## Band gaps for a set of crystals that contain phosphorus

For 9 crystals that contain phosphorus, the band gaps were computed with rSCAN, using Quantum ESPRESSO 7.5. The results are given in the table. Before these calculations, the structures were relaxed with a different method, r2SCAN. Keep in mind that the mean atomic mass is taken from the formula and is not an outcome of the calculations.

| crystal | structure | mean atomic mass (u) | band gap (eV) |
|---|---|---|---|
| NaPF6 | Fm-3m | 21.0 | 8.36 |
| Cs3P2Br4Cl5 | P1 | 68.4 | 2.11 |
| LiZnP | half-Heusler | 34.4 | 1.58 |
| Li4CdP2 | R-3m | 28.9 | 0.87 |
| B2PN | P-4m2 | 16.7 | 0.70 |
| BP | NiAs type | 20.9 | 0.00 |
| BP | rock salt | 20.9 | 0.00 |
| TaP | WC type | 106.0 | 0.00 |
| SrVP2 | Cmce | 50.1 | 0.00 |

We see no clear trend connecting the band gap to the mean atomic mass here. Compare NaPF6 and BP (NiAs type). Their mean atomic masses are almost equal, 21.0 u and 20.9 u, while the band gap is 8.36 eV for NaPF6 and 0.00 eV for BP (NiAs type).